## Minimum direct gap, density and volume per atom across crystals of four elements

For this table we took 7 crystals of four elements and ran r2SCAN+D3(BJ) calculations in the unnamed code to get their minimum direct gap, density and volume per atom. The mean atomic mass column came from the formulas, not from the calculations.

\begin{tabular}{lrrrr}
\hline
crystal & minimum direct gap (eV) & density (g/cm³) & mean atomic mass (u) & volume per atom (Å³) \\
\hline
LiH3CO3 (Pna2\_1) & 5.890 & 1.58 & 8.7 & 9.21 \\
LaLuAl2O6 (P-3m1) & 4.409 & 6.28 & 46.4 & 12.27 \\
CdMoTeO6 (P-42\_1m) & 3.575 & 5.74 & 48.0 & 13.88 \\
Na2La2Ti3O10 (I4/mmm) & 2.710 & 4.99 & 36.9 & 12.27 \\
MgZnHgTe3 (Imm2) & 1.182 & 5.83 & 112.2 & 31.93 \\
H4SeCN2 (P-42\_1m) & 3.890 & 1.87 & 15.4 & 13.69 \\
Ti4BrN4Cl3 (Fmm2) & 0.890 & 3.53 & 36.1 & 17.02 \\
\hline
\end{tabular}

Of all the crystals, LiH3CO3 had the largest minimum direct gap, 5.890 eV, and Ti4BrN4Cl3 had the smallest minimum direct gap, 0.890 eV. Crystals whose volume per atom was larger usually had a minimum direct gap that was smaller, with some exceptions. One exception was H4SeCN2 against Na2La2Ti3O10. H4SeCN2 had the larger volume per atom (13.69 Å³ against 12.27 Å³), yet its minimum direct gap was larger, 3.890 eV against 2.710 eV. Among the 4 crystals that contain oxygen, the average minimum direct gap was 4.146 eV, against 1.987 eV among all the others.